A comparison of formation energy and net spin moment per atom across crystals that contain germanium

For 9 crystals that contain germanium, the formation energy and net spin moment per atom were calculated with PBE+U, using VASP, and the results are collected in the following table.

```
crystal     structure  formation energy (eV/atom)  net moment per atom (μB)
Gd2Ge2O7        Fd-3m                      -2.975                      0.00
Na2MnGe3O9     P6_3/m                      -2.025                      0.00
MnCr3GeO7        P6_3                      -1.997                      0.00
FeAg5Ge2O8         C2                      -1.131                      0.31
LaMnGe2O7        Cmme                      -2.538                      0.00
Gd3CoGe2         Pnma                      -0.679                      3.56
Mg2CoGe2O7    P-42_1m                      -2.141                      0.00
BaEuGe4P4      P4_2mc                      -0.505                      0.70
SrFe2Ge2O7       Cmcm                      -2.193                      0.00
```

At the extremes of the table are BaEuGe4P4, whose formation energy of -0.505 eV/atom is the highest formation energy listed, and Gd2Ge2O7, whose formation energy of -2.975 eV/atom is the lowest formation energy. The table shows a broad tendency for the net spin moment per atom to follow the formation energy: where the formation energy is higher, the net spin moment per atom is usually larger too. BaEuGe4P4 departs from this tendency. Its formation energy is higher than that of Gd3CoGe2 (-0.505 eV/atom against -0.679 eV/atom), yet its net spin moment per atom is smaller (0.70 μB against 3.56 μB).